I computed the minimum direct gaps for 7 crystals of space group Pmc2_1 with PBE, using FLEUR MaX-R8.1, and collect the results in the following table. The mean atomic mass is not a result of my calculations. It follows directly from the formula.

| crystal | minimum direct gap (eV) | mean atomic mass (u) |
|---|---|---|
| CaF2 | 6.7 | 26.0 |
| GaAlN2 | 2.9 | 31.2 |
| MgZnO2 | 2.1 | 30.4 |
| GaAlP2 | 1.6 | 39.7 |
| CdZnS2 | 1.4 | 60.5 |
| ZnCdTe2 | 0.8 | 108.2 |
| ZnCdSe2 | 0.7 | 83.9 |

In most cases, the crystal with the larger minimum direct gap has the lower mean atomic mass. The tendency does not hold for GaAlN2 and MgZnO2: although the minimum direct gap of GaAlN2 (2.9 eV) is larger than that of MgZnO2 (2.1 eV), the mean atomic mass of GaAlN2 (31.2 u) is higher than that of MgZnO2 (30.4 u). The 4 crystals that contain zinc have a mean minimum direct gap of 1.2 eV. For the others the mean is 3.7 eV.